### Lattice parameter a and extinction coefficient at 193 nm of crystals with the cubic perovskite structure

We calculated the lattice parameter a and extinction coefficient at 193 nm of 9 crystals with the cubic perovskite structure with PBEsol, using VASP, and collected the results in the table below.

| crystal | a (Å) | extinction coefficient at 193 nm |
|---|---|---|
| CeGaO3 | 3.845 | 0.99 |
| LaAlO3 | 3.771 | 0.59 |
| PbZrO3 | 4.143 | 2.17 |
| LaYO3 | 4.267 | 1.23 |
| LaGaO3 | 3.866 | 1.06 |
| BaNbO3 | 4.108 | 0.46 |
| NaCdF3 | 4.367 | 0.49 |
| GdGaO3 | 3.807 | 1.29 |
| MoPbO3 | 3.975 | 1.73 |

By extinction coefficient at 193 nm, PbZrO3 comes out on top with 2.17 and BaNbO3 at the bottom with 0.46. The lattice parameter a and the extinction coefficient at 193 nm show no clear relation in this table.